# Calculated band gap, effective electron mass and mean nearest-neighbour distance for crystals that contain calcium

The table below lists 8 crystals that contain calcium. For each crystal it gives the band gap, effective electron mass and mean nearest-neighbour distance. All values were calculated with LDA in VASP. Calculations like these cannot tell us whether every one of these crystals can be made. Some of them exist only on paper.

| crystal | structure | band gap (eV) | electron mass (mₑ) | mean nearest-neighbour distance (Å) |
|---|---|---|---|---|
| BaCaLi2H6 | Fm-3m | 1.645 | 0.40 | 2.021 |
| BaCaPt3O8 | R3m | 0.422 | 1.91 | 2.069 |
| BaCaZr2O6 | Amm2 | 3.326 | 0.74 | 2.134 |
| CaLa2HfO6 | P2_1/c | 4.381 | 1.74 | 2.137 |
| BaCaZr2O6 | Pm | 3.022 | 0.55 | 2.143 |
| BaCaHf2O6 | Fm-3m | 3.526 | 0.46 | 2.209 |
| CaCl2 | fluorite | 4.468 | 0.73 | 2.827 |
| RbCaCl3 | cubic perovskite | 4.822 | 0.40 | 2.827 |

Compare CaLa2HfO6 and CaCl2. Their band gap is almost the same, 4.381 eV and 4.468 eV. Their mean nearest-neighbour distance is clearly different, 2.137 Å and 2.827 Å. There is a tendency in the table. Crystals with a larger band gap generally show a larger mean nearest-neighbour distance. It holds for most crystals, but not necessarily for all. The trend has exceptions, and BaCaLi2H6 and BaCaPt3O8 are one example. BaCaLi2H6 has a larger band gap than BaCaPt3O8 (1.645 eV versus 0.422 eV). Still, the mean nearest-neighbour distance of BaCaLi2H6 is smaller (2.021 Å versus 2.069 Å).